### Table of volume per atom, band gap and effective hole mass for crystals of space group P6_3/mmc that contain oxygen

The table lists 19 crystals of space group P6_3/mmc that contain oxygen together with their volume per atom, band gap and effective hole mass, calculated with r2SCAN in VASP.

```
crystal     volume per atom (Å³)  band gap (eV)  hole mass (mₑ)
Li2CO3                     9.374           4.86           1.496
Ba3SrTa2O9                16.696           4.44           2.623
CaHfO3                    13.985           4.32           1.580
SrHfO3                    14.389           4.28           1.610
Ba3SrNb2O9                16.640           3.93           2.497
Ba3Ta2PbO9                16.884           3.37           0.919
YGaO3                     12.404           3.22           1.196
AlInO3                    10.892           3.01           1.484
LuGaO3                    12.012           2.96           1.189
ScAgO2                    13.856           2.56           1.599
Ba3Ta2SnO9                16.434           2.42           0.927
SrTiO3                    12.397           2.26           1.492
LiTaO2                     9.497           2.11           0.666
Ba3Nb2SnO9                16.315           2.04           1.016
LiNbO2                     9.502           1.84           0.660
AlBiO3                    12.805           1.75           1.213
Zn4AlGaO7                 10.920           1.66           1.072
AlInCd2O5                 13.705           0.73           2.039
ScAlCd4O7                 13.921           0.72           4.353
```

The band gap ranges from 0.72 eV for ScAlCd4O7 to 4.86 eV for Li2CO3. For the crystals in the table, the band gap does not follow the volume per atom in any evident way. For CaHfO3 and ScAlCd4O7, nearly equal values of volume per atom (13.985 Å³, 13.921 Å³) are accompanied by clearly different values of band gap (4.32 eV, 0.72 eV).